## Table of density of states near the Fermi level and Fermi velocity for crystals that contain tin

Each row is one of 13 crystals that contain tin. The columns hold the density of states near the Fermi level and Fermi velocity. We calculated them in FLEUR MaX-R8.1 with PBE. Before these calculations, the structures had been relaxed with PBEsol.

```
crystal                DOS within 0.2 eV of the Fermi level (states/eV per atom)  mean Fermi velocity (×10⁵ m/s)
Zr3Sn (Fm-3m)                                                              1.455                             2.3
V2GeSn (Pmmm)                                                              0.833                             3.6
LuCdSn (half-Heusler)                                                      0.613                             6.2
TiSnS (P3m1)                                                               0.559                             3.9
PdSn (R-3m)                                                                0.546                             6.9
Ni2AuSn (Heusler)                                                          0.519                             6.8
InNiPdSn (P3m1)                                                            0.511                             5.8
InSn (CsCl type)                                                           0.509                            13.4
LiPd2Sn (Heusler)                                                          0.393                             8.8
Ge2SnAs (Pmm2)                                                             0.391                             9.6
AgSn2 (I4/mmm)                                                             0.391                             9.8
PtSn (NiAs type)                                                           0.363                             9.7
LiAg2Sn (Heusler)                                                          0.228                            12.2
```

Of all crystals here, InSn has the highest Fermi velocity: 13.4 ×10⁵ m/s. Zr3Sn has the lowest Fermi velocity: 2.3 ×10⁵ m/s. Compare the density of states near the Fermi level with the Fermi velocity. On the whole, a higher density of states near the Fermi level comes with a lower Fermi velocity. Compare InSn with PtSn. The density of states near the Fermi level is 0.509 states/eV per atom for InSn and 0.363 states/eV per atom for PtSn. By the tendency, you would expect the opposite of what we find: the Fermi velocity of InSn is higher, 13.4 ×10⁵ m/s against 9.7 ×10⁵ m/s.